This table holds calculated values for 11 crystals that contain antimony. It gives their net spin moment per atom and density of states near the Fermi level. LDA in Quantum ESPRESSO was used. The structures come from an earlier relaxation with PBEsol.

| crystal | structure | net moment per atom (μB) | DOS within 0.2 eV of the Fermi level (states/eV per atom) |
|---|---|---|---|
| FeNi2Sb | Heusler | 0.78 | 1.233 |
| Mn2Sb | P4/nmm | 1.52 | 1.142 |
| La2CoCuSb4 | P-4m2 | 0.08 | 0.719 |
| Fe3SbO6 | R3 | 0.39 | 0.716 |
| Cr2SbTe | P-6m2 | 1.41 | 0.693 |
| CrSb | NiAs type | 1.25 | 0.644 |
| Ba2VSbO6 | Fm-3m | 0.20 | 0.601 |
| MnPd2Sb | Heusler | 1.05 | 0.453 |
| Mn2NiAuSb2 | R3m | 1.46 | 0.341 |
| Mn2NiPdSb2 | R3m | 1.33 | 0.256 |
| MnSbO3 | P6_3/mmc | 0.79 | 0.186 |

The net spin moment per atom ranges from 0.08 μB for La2CoCuSb4 to 1.52 μB for Mn2Sb. Knowing the density of states near the Fermi level does not help to predict the net spin moment per atom in this set. The 3 crystals that contain oxygen have a mean net spin moment per atom of 0.46 μB. The others have a mean of 1.11 μB.

Calculations like these cannot tell whether every crystal here can be made. Some are known only on paper.